Below are 12 point defects in crystals that contain fluorine, each with its gap between filled and empty levels and maximum shift of a host atom as calculated with PBE in VASP.

| crystal | crystal structure | defect | gap between filled and empty levels (eV) | max. shift of a host atom (Å) |
|---|---|---|---|---|
| Cs2NaYF6 | Fm-3m | Na interstitial, cell of 31 atoms | 0.00 | 0.71 |
| Cs2CdHgF6 | Fm-3m | Cs vacancy, cell of 29 atoms | 0.00 | 0.13 |
| Sb2AsNF | C2/m | F interstitial, cell of 31 atoms | 0.00 | 0.93 |
| MgHgF4 | Cmmm | Li interstitial, −0.8% biaxial strain in the (100) plane, cell of 25 atoms | 0.00 | 0.43 |
| K2NiF4 | I4/mmm | K vacancy, cell of 27 atoms | 0.00 | 0.16 |
| AlF3 | ReO3 type | O interstitial, cell of 33 atoms | 3.62 | 1.84 |
| LiBiF6 | R-3 | Li vacancy, cell of 31 atoms | 0.00 | 0.09 |
| CdF2 | fluorite | Cd vacancy, cell of 23 atoms | 0.00 | 0.21 |
| GaF3 | R-3c | H interstitial, cell of 33 atoms | 0.00 | 0.35 |
| Ba2Zr2N3F3 | P-4m2 | F vacancy (4-fold site), cell of 29 atoms | 0.67 | 0.16 |
| NiF2 | P4_2/mnm | F interstitial, cell of 25 atoms | 0.00 | 1.12 |
| BaLiGaF6 | P312 | F vacancy, cell of 26 atoms | 0.55 | 0.32 |

No clear link between the maximum shift of a host atom and the gap between filled and empty levels shows up in these rows.